# Calculated change in volume per atom and distance to the site's neighbours for point defects in crystals that contain scandium

This table contains calculated values of change in volume per atom and distance to the site's neighbours for 13 point defects in crystals that contain scandium. The calculations used MACE-MPA-0 and were carried out in MACE 0.3.16.

\begin{tabular}{lrrrr}
\hline
crystal & crystal structure & defect & change in volume (\%) & mean distance to neighbours (Å) \\
\hline
ScAlO3 & R32 & 25\% Mg & 3.98 & 2.145 \\
CuScO2 & P6\_3/mmc & P-doped, cell of 32 atoms & 3.38 & 1.972 \\
Sc4In3N7 & C2/m & 16.7\% Pb & 2.33 & 2.442 \\
LaSc2RuO6 & R3 & P-doped, cell of 40 atoms & 2.27 & 2.458 \\
ScTlS2 & P6\_3/mmc & 25\% Sn & 2.01 & 2.722 \\
Sc6TeO12 & R-3 & In-doped, cell of 38 atoms & 0.75 & 2.208 \\
Sc3InN4 & P4/mmm & C-doped, −2.4\% biaxial strain in the (001) plane, cell of 32 atoms & 0.58 & 2.276 \\
YSc2AlN4 & Cm & C-doped, cell of 32 atoms & 0.54 & 2.279 \\
ScN & rock salt & Zr-doped, cell of 32 atoms & 0.19 & 2.252 \\
ScOs2 & P6\_3/mmc & 8.33\% Zr & 0.12 & 3.099 \\
ScZnInO4 & R3m & 14.3\% Li & -0.03 & 2.129 \\
ScS & rock salt & N-doped, cell of 32 atoms & -1.79 & 2.301 \\
YSc4N5 & Immm & 25\% Ti & -4.40 & 2.201 \\
\hline
\end{tabular}

The values of distance to the site's neighbours and change in volume per atom in the table are not related in a clear way. The largest value of distance to the site's neighbours is found for ScOs2 with 8.33% Zr, the smallest for P-doped CuScO2. The two values are 3.099 Å and 1.972 Å. The distance to the site's neighbours is almost equal for In-doped Sc6TeO12 (2.208 Å) and YSc4N5 with 25% Ti (2.201 Å). The change in volume per atom, however, differs clearly: 0.75 % against -4.40 %. Of the crystals in the table, 5 contain oxygen. Their mean distance to the site's neighbours is 2.182 Å, compared with 2.446 Å for the others.